Calculations with LDA in VASP were carried out for 13 crystals that contain strontium, and the resulting minimum direct gaps are collected below. Relaxation of the structures had been carried out beforehand with PBEsol. The mean atomic mass is not a result of the calculations but follows from the formula.

| crystal | structure | minimum direct gap (eV) | mean atomic mass (u) |
|---|---|---|---|
| SrSnO3 | P4/mbm | 2.301 | 51 |
| BaSrZrSnO6 | F-43m | 4.264 | 53 |
| Sr2ZrHfO6 | I4/m | 3.861 | 54 |
| SrTi2GeO6 | P4/mmm | 2.069 | 35 |
| Sr2ZrHfO6 | Pmm2 | 3.720 | 54 |
| Sr2Ca2SiGe | Pmn2_1 | 0.325 | 59 |
| SrCa2F6 | I4/mmm | 6.922 | 31 |
| Sr2HfTiO6 | I4/m | 2.697 | 50 |
| Sr2ZrSnO6 | I4/m | 4.078 | 48 |
| Sr2In2O5 | Ima2 | 0.953 | 54 |
| SrTiO3 | P4/mbm | 1.838 | 37 |
| SrHfO3 | Pnma | 4.150 | 63 |
| BaSrZrSnO6 | Pmmm | 3.721 | 53 |

At the ends of the range of the minimum direct gap stand SrCa2F6 (6.922 eV) and Sr2Ca2SiGe (0.325 eV). A clear connection between the mean atomic mass and the minimum direct gap is not apparent in these data. BaSrZrSnO6 (F-43m) and Sr2In2O5 have nearly the same mean atomic mass (53 u and 54 u) but clearly different values of the minimum direct gap (4.264 eV and 0.953 eV). Some of the crystals considered exist only on paper. Calculations of this kind do not settle whether all of them can be made.